The minimum direct gap, electron affinity and ionisation energy in this table belong to 10 films that contain tellurium and result from calculations with LDA in GPAW. All calculations use geometries relaxed beforehand with PBE.

| crystal | crystal structure | film | minimum direct gap (eV) | electron affinity (eV) | ionisation energy (eV) |
|---|---|---|---|---|---|
| InTe(101) | I4/mcm | 11.1 Å | 0.7 | 4.36 | 4.8 |
| Na2Te(110) | antifluorite | 12.9 Å | 1.9 | 3.02 | 4.8 |
| GeSnTeS(11-20) | R3m | 8.3 Å | 1.0 | 4.21 | 5.0 |
| Ge3TeSeS(010) | Cm | 8.0 Å | 1.1 | 4.13 | 5.1 |
| YTeF(100) | P4/nmm | 8.1 Å | 1.3 | 3.87 | 5.2 |
| Te5Se(100) | C2 | 11.7 Å | 0.5 | 4.74 | 5.2 |
| Hg3TeSe2(110) | – | 7 Å, Se at the surface | 0.5 | 5.11 | 5.6 |
| ZnTe(11-20) | wurtzite | 6.5 Å | 2.1 | 3.64 | 5.7 |
| MgCdTe2(11-20) | R3m | 9.3 Å | 1.7 | 4.08 | 5.8 |
| ZnBe3TeSe2S(010) | Cm | 7.6 Å | 2.0 | 4.28 | 6.3 |

A similar electron affinity does not guarantee a similar minimum direct gap: InTe(101) and ZnBe3TeSe2S(010) have 4.36 eV and 4.28 eV, but 0.7 eV and 2.0 eV. Sort the table by electron affinity, and the minimum direct gap mostly decreases along it. The tendency breaks for ZnBe3TeSe2S(010) and YTeF(100). With 4.28 eV against 3.87 eV, the electron affinity of ZnBe3TeSe2S(010) is larger, yet its minimum direct gap (2.0 eV) is larger than that of YTeF(100) (1.3 eV).